**Calculated density, volume per atom and formation energy of crystals of space group Cmmm**

The table below lists the density, volume per atom and formation energy of 8 crystals of space group Cmmm, all calculated with PBEsol in VASP.

| crystal | density (g/cm³) | volume per atom (Å³) | formation energy (eV/atom) |
|---|---|---|---|
| Sc4TeSeO4 | 4.925 | 15.186 | -2.90 |
| Sr2Cl2O | 3.729 | 23.344 | -2.52 |
| Hf2W | 15.802 | 18.943 | 0.16 |
| ZrAlInNi2 | 7.393 | 15.742 | -0.38 |
| Ta5Mo | 16.068 | 17.236 | -0.05 |
| Ge3PbSe8 | 5.864 | 24.941 | 0.09 |
| YIn7N8 | 8.154 | 12.788 | -0.13 |
| AlIn3Pd2 | 7.951 | 20.338 | -0.43 |

Looking down the density column, the values run from 3.729 g/cm³ for Sr2Cl2O up to 16.068 g/cm³ for Ta5Mo. Crystals with a higher formation energy tend, on the whole, to have a higher density as well. Compare Ge3PbSe8 with YIn7N8: Ge3PbSe8 has the higher formation energy, 0.09 eV/atom as against -0.13 eV/atom, and yet its density (5.864 g/cm³) is lower than that of YIn7N8 (8.154 g/cm³).